Here we turn to 6 point defects in crystals that contain oxygen. Their maximum gap near the Fermi level, distance to the site's neighbours and change in volume per atom, as calculated with TM in VASP 6.6.1, are listed in the table that follows.

```
crystal  crystal structure                      defect  max. gap near the Fermi level (eV)  mean distance to neighbours (Å)  change in volume (%)
SrBi2O6              P-31m  Ti-doped, cell of 27 atoms                               1.256                            1.983                  −2.4
Bi2SeO2             I4/mmm                      10% In                               0.830                            2.270                  −1.2
Ta2O5                 Cmmm  Au-doped, cell of 28 atoms                               0.720                            1.989                  −0.1
HfSiO4            I4_1/amd  Sn-doped, cell of 36 atoms                               3.552                            2.198                   0.0
WO3                 P6/mmm                    11.1% Si                               0.491                            1.776                   0.5
LiNbO2            P6_3/mmc                    12.5% Na                               1.717                            2.198                   2.2
```

In the table, LiNbO2 with 12.5% Na has the largest change in volume per atom and Ti-doped SrBi2O6 the smallest, with values of 2.2 % and −2.4 % respectively. In this table, the change in volume per atom and the maximum gap near the Fermi level show no clear relation to each other.